Shear modulus, elastic constant C12 and mean nearest-neighbour distance of crystals of two elements

This table gives calculated shear modulus, elastic constant C12 and mean nearest-neighbour distance for 17 crystals of two elements. The calculations used PBEsol and were run in VASP.

```json
[
  {"crystal": "Si11Sn", "structure": "P-4m2", "shear modulus (GPa)": 56.0, "C12 (GPa)": 32.88, "mean nearest-neighbour distance (Å)": 2.3783},
  {"crystal": "CoNi3", "structure": "Cu3Au type", "shear modulus (GPa)": 110.5, "C12 (GPa)": 182.70, "mean nearest-neighbour distance (Å)": 2.4491},
  {"crystal": "Ta3Be2", "structure": "P4/mbm", "shear modulus (GPa)": 110.2, "C12 (GPa)": 98.24, "mean nearest-neighbour distance (Å)": 2.3583},
  {"crystal": "TaP", "structure": "WC type", "shear modulus (GPa)": 133.4, "C12 (GPa)": 125.72, "mean nearest-neighbour distance (Å)": 2.5193},
  {"crystal": "Ti2O3", "structure": "P-3m1", "shear modulus (GPa)": 37.3, "C12 (GPa)": 106.06, "mean nearest-neighbour distance (Å)": 1.9896},
  {"crystal": "PdIr3", "structure": "Cu3Au type", "shear modulus (GPa)": 159.5, "C12 (GPa)": 257.14, "mean nearest-neighbour distance (Å)": 2.7163},
  {"crystal": "Ti2O3", "structure": "R-3c", "shear modulus (GPa)": 89.3, "C12 (GPa)": 181.87, "mean nearest-neighbour distance (Å)": 1.9994},
  {"crystal": "GaN", "structure": "zinc blende", "shear modulus (GPa)": 106.4, "C12 (GPa)": 146.78, "mean nearest-neighbour distance (Å)": 1.9470},
  {"crystal": "CoF2", "structure": "rutile", "shear modulus (GPa)": 36.5, "C12 (GPa)": 107.73, "mean nearest-neighbour distance (Å)": 1.9770},
  {"crystal": "Ni3Au", "structure": "Cu3Au type", "shear modulus (GPa)": 79.8, "C12 (GPa)": 176.49, "mean nearest-neighbour distance (Å)": 2.5733},
  {"crystal": "V2C", "structure": "P-3m1", "shear modulus (GPa)": 93.7, "C12 (GPa)": 139.37, "mean nearest-neighbour distance (Å)": 2.0060},
  {"crystal": "SiGe", "structure": "rock salt", "shear modulus (GPa)": 28.9, "C12 (GPa)": 42.02, "mean nearest-neighbour distance (Å)": 2.5892},
  {"crystal": "CuIr", "structure": "P4/mmm", "shear modulus (GPa)": 82.1, "C12 (GPa)": 205.16, "mean nearest-neighbour distance (Å)": 2.6229},
  {"crystal": "YAu2", "structure": "I4/mmm", "shear modulus (GPa)": 42.8, "C12 (GPa)": 99.83, "mean nearest-neighbour distance (Å)": 2.9742},
  {"crystal": "TlBr", "structure": "CsCl type", "shear modulus (GPa)": 11.0, "C12 (GPa)": 18.81, "mean nearest-neighbour distance (Å)": 3.3900},
  {"crystal": "Au2Bi", "structure": "cubic Laves", "shear modulus (GPa)": 28.7, "C12 (GPa)": 107.66, "mean nearest-neighbour distance (Å)": 2.9689},
  {"crystal": "VRh", "structure": "P4/mmm", "shear modulus (GPa)": 108.4, "C12 (GPa)": 118.83, "mean nearest-neighbour distance (Å)": 2.6306}
]
```

TlBr has the largest mean nearest-neighbour distance in the table, at 3.3900 Å. GaN has the smallest mean nearest-neighbour distance, at 1.9470 Å. In this set, the shear modulus and the mean nearest-neighbour distance seem to vary independently of each other.